**Exercise: density, volume per atom, band gap and formation energy of crystals that contain cadmium**

The table lists 11 crystals that contain cadmium together with their density, volume per atom, band gap and formation energy. All values were calculated with PBEsol in VASP.

```
crystal             density (g/cm³)  volume per atom (Å³)  band gap (eV)  formation energy (eV/atom)
CdBi2 (I4_122)                 8.82                33.291          0.000                      0.1014
Cd4SeS3 (Pm-3m)                6.34                20.465          0.000                     -0.5066
MgCd (Amm2)                    5.52                20.578          0.000                     -0.0979
CdSeO3 (R-3c)                  5.55                14.334          0.000                     -0.5753
Cd2Hg2Te3Se (Pm)               6.85                32.952          0.000                     -0.2721
ZnCd2Hg3Te3S3 (Cm)             6.64                28.590          0.000                     -0.2854
ZnCd7Te4S4 (R3m)               5.42                28.536          0.000                     -0.4445
Cd3HgSe4 (P3m1)                6.23                28.455          0.000                     -0.4659
Cd4Te2SeS (P-42m)              5.61                30.181          0.419                     -0.4577
Mg2Cd2SeS3 (Cm)                3.79                24.540          1.764                     -0.9748
CdTiO3 (Pnma)                  6.32                10.938          2.191                     -2.3385
```

The formation energy and the volume per atom go roughly hand in hand here. A higher formation energy generally comes with a larger volume per atom. An example against the trend is MgCd compared with Cd4Te2SeS. With -0.0979 eV/atom against -0.4577 eV/atom, MgCd has the higher formation energy. Its volume per atom, however, is smaller: 20.578 Å³ against 30.181 Å³. Band gaps calculated with PBEsol are usually smaller than measured ones. These results do not show which crystals can actually be made. Some of the crystals are known only from calculations.